**Table of mean nearest-neighbour distance, density and formation energy: crystals of three elements**

Calculations with LDA in the unnamed plane-wave code give the mean nearest-neighbour distance, density and formation energy of the 8 crystals of three elements collected in the table.

<table>
<tr><th>crystal</th><th>mean nearest-neighbour distance (Å)</th><th>density (g/cm³)</th><th>formation energy (eV/atom)</th></tr>
<tr><td>MgNiS2 (Fd-3m)</td><td>2.395</td><td>4.19</td><td>-0.826</td></tr>
<tr><td>Ti2GaP3 (P-6m2)</td><td>2.458</td><td>4.68</td><td>-0.738</td></tr>
<tr><td>TaSnS4 (P2/m)</td><td>2.464</td><td>5.76</td><td>-0.804</td></tr>
<tr><td>Hf3MoN4 (Pmn2_1)</td><td>2.209</td><td>13.03</td><td>-1.574</td></tr>
<tr><td>Zn6WO8 (Fm-3m)</td><td>2.065</td><td>7.47</td><td>-1.526</td></tr>
<tr><td>In16Se5S7 (Pm)</td><td>2.620</td><td>5.88</td><td>-0.458</td></tr>
<tr><td>Na2MgZn (P6_3/mmc)</td><td>2.921</td><td>2.39</td><td>0.097</td></tr>
<tr><td>ZrPI (P3m1)</td><td>2.667</td><td>5.41</td><td>-1.004</td></tr>
</table>

The formation energy ranges from -1.574 eV/atom for Hf3MoN4 to 0.097 eV/atom for Na2MgZn. There is a tendency for mean nearest-neighbour distance and formation energy to go together: a larger mean nearest-neighbour distance generally comes with a higher formation energy. Not every pair fits, however. For ZrPI and Ti2GaP3 the mean nearest-neighbour distance is 2.667 Å and 2.458 Å, and the formation energy is -1.004 eV/atom and -0.738 eV/atom, so the larger mean nearest-neighbour distance here goes with the lower formation energy.